**Crystals of three elements: density and mean nearest-neighbour distance**

This table covers 11 crystals of three elements. It gives their density and mean nearest-neighbour distance, calculated with MS2. The program was VASP.

```
crystal   structure  density (g/cm³)  mean nearest-neighbour distance (Å)
GeSnO4        I-4m2              5.8                                1.932
NbInO4         P2/c              6.2                                1.951
YAlO3          R-3c              5.4                                1.957
AlIn3N4          Pc              6.3                                2.017
GaIn3N4          Pc              6.8                                2.045
HfPbO3         P4mm             10.3                                2.122
Cd3Hg2S5      I-4m2              5.8                                2.553
NiCu2Sn     Heusler              9.6                                2.575
HgSnSe2       P-4m2              6.0                                2.738
LiIn2Pt     Heusler             10.5                                2.812
Li2MgCd     Heusler              3.5                                2.866
```

The density ranges from 3.5 g/cm³ for Li2MgCd to 10.5 g/cm³ for LiIn2Pt. No consistent relation between the mean nearest-neighbour distance and the density appears in this set.